Comparing crystals of space group Pmm2 that contain antimony by lattice parameter a and longitudinal speed of sound

In this example, MACE 0.3.16 and MACE-MPA-0+D3(BJ) were used to calculate the lattice parameter a and longitudinal speed of sound for 6 crystals of space group Pmm2 that contain antimony, and the results are collected in the table below.

<table>
<tr><th>crystal</th><th>a (Å)</th><th>longitudinal speed of sound (km/s)</th></tr>
<tr><td>Ga2In2Sb3As</td><td>4.3789</td><td>3.7</td></tr>
<tr><td>Al2Ga4Sb3P3</td><td>4.0522</td><td>5.0</td></tr>
<tr><td>Al3In3Sb5As</td><td>4.4105</td><td>4.0</td></tr>
<tr><td>Al2In2Sb3P</td><td>4.3600</td><td>4.2</td></tr>
<tr><td>TaNb3Sb4</td><td>3.6735</td><td>5.3</td></tr>
<tr><td>AlGaIn2Sb3As</td><td>4.3697</td><td>3.9</td></tr>
</table>

Next, compare longitudinal speed of sound and lattice parameter a. In this table, a higher longitudinal speed of sound usually goes along with a smaller lattice parameter a. Exceptions do occur, such as Al3In3Sb5As compared with Ga2In2Sb3As. With 4.0 km/s against 3.7 km/s, Al3In3Sb5As has the higher longitudinal speed of sound, but its lattice parameter a (4.4105 Å) is larger than that of Ga2In2Sb3As (4.3789 Å). The highest longitudinal speed of sound belongs to TaNb3Sb4, at 5.3 km/s. At the other end sits Ga2In2Sb3As, whose longitudinal speed of sound of 3.7 km/s is the lowest in the table. If we average separately, the 3 crystals that contain arsenic reach a mean longitudinal speed of sound of 3.9 km/s, and the rest reach 4.8 km/s. These results do not tell us which of the crystals can be made. Some of them have only ever existed on paper.